## The formation energies of crystals that contain phosphorus

Calculations with LDA, performed in VASP, provide the formation energies of 17 crystals that contain phosphorus, which are shown in the table. The mean atomic mass needs no calculation, since it is determined by the formula of each crystal.

```
crystal      structure  mean atomic mass (u)  formation energy (eV/atom)
Fe4P             Pm-3m                  50.9                      0.4983
CdSiP2            P3m1                  50.6                      0.0073
BiPTe2Se           R3m                 114.8                     -0.0608
In3Sb2P          I-4m2                 103.2                     -0.0900
AlGaIn4P3N3       P3m1                  57.6                     -0.2209
Ga5CdP4            R3m                  58.5                     -0.2226
GaIn5P6             Pm                  69.1                     -0.2369
GaIn4P5             Cm                  68.4                     -0.2467
AlIn7As2P6          Pm                  72.9                     -0.2496
Ga5AsP2N2          R3m                  51.3                     -0.2627
Ga5InSbP5         P3m1                  61.7                     -0.2673
B3P2N             Cmcm                  18.1                     -0.3492
Al3As2P           Imm2                  43.6                     -0.5094
Cs4VGaP4          I222                  77.6                     -0.5104
Ru2PS2Br          P2_1                  62.9                     -0.5963
MnP               Pnma                  43.0                     -0.7570
Ga2In2P3F3          R3                  51.9                     -0.8982
```

No clear connection between the formation energy and the mean atomic mass can be seen among these crystals. Among the crystals in the table, Fe4P has the highest formation energy, at 0.4983 eV/atom, and Ga2In2P3F3 the lowest, at -0.8982 eV/atom.